The density of states near the Fermi level and surface energy of 10 films with (110) faces are given in the table. All of them were obtained from calculations with r2SCAN in VASP.

```
crystal       crystal structure    film  DOS within 0.2 eV of the Fermi level (states/eV per atom)  surface energy (J/m²)
PaSO(110)          half-Heusler  10.5 Å                                                      1.668                 -0.746
PdSn4(110)                 Ccce   8.4 Å                                                      0.390                  0.514
ThSi2(110)             I4_1/amd   5.8 Å                                                      0.542                  0.987
In2Ir(110)         antifluorite   4.5 Å                                                      0.577                  1.103
ScS(110)              rock salt   9.1 Å                                                      0.698                  1.137
PtSi(110)                  Pnma   9.1 Å                                                      0.302                  1.528
Hf2TiC3(110)             I4/mmm   6.8 Å                                                      0.165                  1.811
TiSi(110)                  Pnma   7.9 Å                                                      0.593                  1.902
TiSi2(110)                 Fddd   6.2 Å                                                      0.432                  2.030
Ta3Ru(110)               P4/mmm   4.5 Å                                                      1.050                  2.777
```

In this table the density of states near the Fermi level and the surface energy show no clear relation to each other.